The table lists the mean nearest-neighbour distance, estimated Vickers hardness and transverse speed of sound of 13 crystals that contain phosphorus. I calculated all values with GFN1-xTB in tblite 0.8.0.

| crystal | structure | mean nearest-neighbour distance (Å) | estimated Vickers hardness (GPa) | transverse speed of sound (km/s) |
|---|---|---|---|---|
| In3As2P | P6_3mc | 2.6034 | 2.48 | 1.764 |
| In5SbP4 | I-4 | 2.6033 | 3.07 | 2.038 |
| Al2In3As3P2 | R3m | 2.4758 | 2.89 | 2.031 |
| Al2Ga5InSb2P6 | Fmm2 | 2.4509 | 4.75 | 2.755 |
| AlGa2As2P | I-4m2 | 2.4341 | 4.73 | 2.719 |
| Al4Ga2As5P | Cm | 2.4124 | 4.64 | 2.748 |
| Al2Ga2As3P | Fmm2 | 2.4074 | 4.75 | 2.755 |
| Al5GaAs3P3 | Cm | 2.3911 | 5.04 | 3.168 |
| Al4As3P | Pc | 2.3893 | 4.63 | 2.957 |
| Al5As2P3 | Cm | 2.3867 | 5.22 | 3.439 |
| Al7As2P3N2 | Imm2 | 2.2520 | 4.83 | 3.294 |
| AlB5P6 | Cm | 2.0182 | 14.19 | 5.850 |
| B6P5N | P31m | 1.8188 | 23.54 | 7.207 |

The transverse speed of sound is highest for B6P5N (7.207 km/s) and lowest for In3As2P (1.764 km/s). Where the transverse speed of sound is higher, the mean nearest-neighbour distance is mostly smaller. The tendency does not hold for Al2Ga5InSb2P6 and Al4Ga2As5P. With 2.755 km/s against 2.748 km/s, Al2Ga5InSb2P6 has the higher transverse speed of sound, but its mean nearest-neighbour distance, 2.4509 Å, is larger than that of Al4Ga2As5P, 2.4124 Å. Crystals that contain arsenic (9 of them) average 2.764 km/s in transverse speed of sound, while the others average 4.462 km/s.